Calculated values of elastic constant C11, Young's modulus and bulk modulus across crystals that contain sodium

For 6 crystals that contain sodium, the elastic constant C11, Young's modulus and bulk modulus were calculated with LDA using CP2K, and the results are collected in the table below.

```
crystal     structure  C11 (GPa)  Young's modulus (GPa)  bulk modulus (GPa)
NaInI4           P3m1         30                     13                25.3
NaInBr4          P3m1         43                     27                32.4
Na3SbS4         I-43m         54                     31                30.3
Na2Te    antifluorite         37                     31                21.2
Na3AsS4         I-43m         57                     32                31.4
Na3PS4          I-43m         61                     39                32.6
```

At 39 GPa, the Young's modulus of Na3PS4 is the highest in the set. At the other end, NaInI4 has a Young's modulus of 13 GPa. The Young's modulus and the elastic constant C11 broadly move together: crystals with a higher Young's modulus mostly show a higher elastic constant C11. Compare Na2Te with NaInBr4: the former has the higher Young's modulus, at 31 GPa against 27 GPa, but its elastic constant C11 of 37 GPa is lower than the 43 GPa of NaInBr4. The 3 crystals that contain sulfur have a mean Young's modulus of 34 GPa, compared with 24 GPa for the rest. Along Na3PS4 39 GPa, Na3AsS4 32 GPa, Na3SbS4 31 GPa, one element moves down its group and the Young's modulus falls at each step.